## Distance to the site's neighbours and density of states near the Fermi level for point defects in crystals that contain titanium

For this exercise, 9 point defects in crystals that contain titanium were calculated with r2SCAN in VASP, and the table gives their distance to the site's neighbours and density of states near the Fermi level.

| crystal | crystal structure | defect | mean distance to neighbours (Å) | DOS within 0.4 eV of the Fermi level (states/eV per atom) |
|---|---|---|---|---|
| TiBr3 | – | 16.7% Se, sheet | 2.40 | 0.14 |
| Sr2TiTaO6 | P4/mmm | Sn-doped, cell of 40 atoms | 2.03 | 0.21 |
| TiSe2 | – | 25% Sc, sheet | 2.66 | 0.31 |
| Hf3TiN4 | Pmmm | W-doped, cell of 32 atoms | 2.25 | 0.33 |
| TiNbSi4 | C2/m | 16.7% W | 2.68 | 0.39 |
| ZrTi4N5 | Immm | 10% O | 2.27 | 0.40 |
| LaTi2O6 | I-42m | Sr-doped, cell of 36 atoms | 2.80 | 0.48 |
| TiPd3 | P6_3/mmc | 8.33% Au | 2.78 | 0.62 |
| Ti2Pd | I4/mmm | Au-doped, cell of 27 atoms | 2.76 | 0.71 |

In this set, no crystal has a distance to the site's neighbours above that of Sr-doped LaTi2O6 (2.80 Å), and none has one below that of Sn-doped Sr2TiTaO6 (2.03 Å). If we order the crystals by distance to the site's neighbours, the density of states near the Fermi level mostly increases along the list as well. A case that runs against it is TiBr3 with 16.7% Se, whose distance to the site's neighbours of 2.40 Å exceeds the 2.25 Å of W-doped Hf3TiN4, while its density of states near the Fermi level of 0.14 states/eV per atom is lower than the value for W-doped Hf3TiN4, 0.33 states/eV per atom.